## Calculated transverse speed of sound and elastic constant C33 of crystals of space group P-6m2 that contain carbon

The table below lists the transverse speed of sound and elastic constant C33 of 11 crystals of space group P-6m2 that contain carbon, calculated with PBEsol in the unnamed code. The mean atomic mass is not a calculated result but follows directly from the chemical formula.

| crystal | transverse speed of sound (km/s) | C33 (GPa) | mean atomic mass (u) |
|---|---|---|---|
| TaW2CN2 | 4.0 | 876 | 98.1 |
| TaWCN | 4.0 | 844 | 97.7 |
| TaMoC2 | 4.1 | 838 | 75.2 |
| TiTa2CN2 | 3.9 | 811 | 75.0 |
| Nb5C2N3 | 4.8 | 810 | 53.1 |
| Nb4VC2N3 | 4.8 | 796 | 48.9 |
| Ta2WCN2 | 3.8 | 770 | 97.6 |
| TiTaCN | 3.4 | 755 | 63.7 |
| TaVC2 | 3.5 | 729 | 64.0 |
| TiAlWC | 3.9 | 321 | 67.7 |
| HfAlWC | 3.2 | 304 | 100.3 |

Across the table, the elastic constant C33 is usually higher where the transverse speed of sound is higher. The tendency does not hold for Nb5C2N3 and TaW2CN2: Nb5C2N3 has the higher transverse speed of sound of the two, 4.8 km/s against 4.0 km/s, but its elastic constant C33, 810 GPa, is lower than that of TaW2CN2, 876 GPa.